Using GPAW with RPBE, we calculated the densities of states near the Fermi level of 9 crystals of three elements. Here are the numbers. Before these calculations, all structures were relaxed with PBE. The mean atomic mass in the table comes straight from the formula, not from the calculations.

```json
[
  {"crystal": "Fe4PdPt3", "structure": "Cmmm", "mean atomic mass (u)": 114.38, "DOS within 0.2 eV of the Fermi level (states/eV per atom)": 0.656},
  {"crystal": "TiWO4", "structure": "Cmmm", "mean atomic mass (u)": 49.28, "DOS within 0.2 eV of the Fermi level (states/eV per atom)": 0.630},
  {"crystal": "VWC", "structure": "Pmn2_1", "mean atomic mass (u)": 82.26, "DOS within 0.2 eV of the Fermi level (states/eV per atom)": 0.538},
  {"crystal": "TiNiGe", "structure": "P4/nmm", "mean atomic mass (u)": 59.73, "DOS within 0.2 eV of the Fermi level (states/eV per atom)": 0.493},
  {"crystal": "WMoN2", "structure": "P-3m1", "mean atomic mass (u)": 76.95, "DOS within 0.2 eV of the Fermi level (states/eV per atom)": 0.458},
  {"crystal": "CoNiSi2", "structure": "Pmc2_1", "mean atomic mass (u)": 43.45, "DOS within 0.2 eV of the Fermi level (states/eV per atom)": 0.342},
  {"crystal": "Cu5AgPb2", "structure": "Amm2", "mean atomic mass (u)": 105.00, "DOS within 0.2 eV of the Fermi level (states/eV per atom)": 0.305},
  {"crystal": "Cd2BiCl", "structure": "R3m", "mean atomic mass (u)": 117.31, "DOS within 0.2 eV of the Fermi level (states/eV per atom)": 0.207},
  {"crystal": "ReWO6", "structure": "P4/mmm", "mean atomic mass (u)": 58.26, "DOS within 0.2 eV of the Fermi level (states/eV per atom)": 0.168}
]
```

The density of states near the Fermi level is highest for Fe4PdPt3 (0.656 states/eV per atom) and lowest for ReWO6 (0.168 states/eV per atom). The mean atomic mass and the density of states near the Fermi level appear unrelated in this table, at least in any clear way.